The table lists the shear modulus, elastic constant C33 and elastic constant C11 of 10 crystals of space group I-4m2 that contain oxygen, calculated with SevenNet-0+D3(BJ) in SevenNet. The column of mean atomic mass is derived from the formula alone.

| crystal | shear modulus (GPa) | C33 (GPa) | mean atomic mass (u) | C11 (GPa) |
|---|---|---|---|---|
| ZrHfO4 | 43.10 | 213.48 | 55.62 | 327 |
| Lu2AsPO8 | 63.09 | 340.98 | 48.65 | 268 |
| LaTaSi2O8 | 64.09 | 389.92 | 42.00 | 349 |
| Hf2SiSnO8 | 65.36 | 409.23 | 52.65 | 332 |
| Sc2AsPO8 | 67.29 | 352.81 | 26.98 | 254 |
| ScTaGe2O8 | 79.59 | 416.53 | 41.60 | 351 |
| ZrHfGe2O8 | 80.93 | 408.15 | 45.25 | 354 |
| ScTaSiGeO8 | 87.12 | 425.26 | 37.88 | 368 |
| HfSi2SnO8 | 95.20 | 442.80 | 40.11 | 381 |
| ScTaSi2O8 | 97.50 | 439.13 | 34.17 | 399 |

In most cases, the crystal with the higher elastic constant C11 also has the higher elastic constant C33. An exception: the elastic constant C11 of ZrHfO4 is higher than that of Sc2AsPO8 (327 GPa against 254 GPa), but its elastic constant C33 is lower (213.48 GPa against 352.81 GPa).